## Table of density, density of states near the Fermi level and mean nearest-neighbour distance for crystals of space group R-3m

Below are density, density of states near the Fermi level and mean nearest-neighbour distance for 15 crystals of space group R-3m. Every value comes from r2SCAN calculations done in GPAW.

```
crystal  density (g/cm³)  DOS within 0.2 eV of the Fermi level (states/eV per atom)  mean nearest-neighbour distance (Å)
SnC                6.557                                                      0.079                                 1.89
In2TeS             6.218                                                      0.490                                 2.92
ZrTaC2            10.264                                                      0.269                                 2.27
NbCu               8.526                                                      0.833                                 2.74
CuW               14.512                                                      0.592                                 2.69
Mo2As2O            5.951                                                      0.677                                 2.11
MgPd               6.627                                                      0.349                                 2.71
MoB2               7.138                                                      0.299                                 1.93
TiTaC2             9.838                                                      0.281                                 2.20
Li3Al2             1.523                                                      0.183                                 2.73
AlCu               5.608                                                      0.291                                 2.59
RbIrS2             5.731                                                      0.295                                 2.58
GaAlAs2            5.471                                                      0.483                                 2.64
SrSi2              3.187                                                      0.166                                 2.72
Bi                 9.460                                                      0.069                                 3.07
```

- Bi has the largest mean nearest-neighbour distance of the set, 3.07 Å, while the smallest mean nearest-neighbour distance is that of SnC, 1.89 Å.
- No clear relation between density and mean nearest-neighbour distance shows up in this table.
- With almost equal density, 6.557 g/cm³ for SnC and 6.627 g/cm³ for MgPd, the two still end up far apart in mean nearest-neighbour distance, at 1.89 Å and 2.71 Å.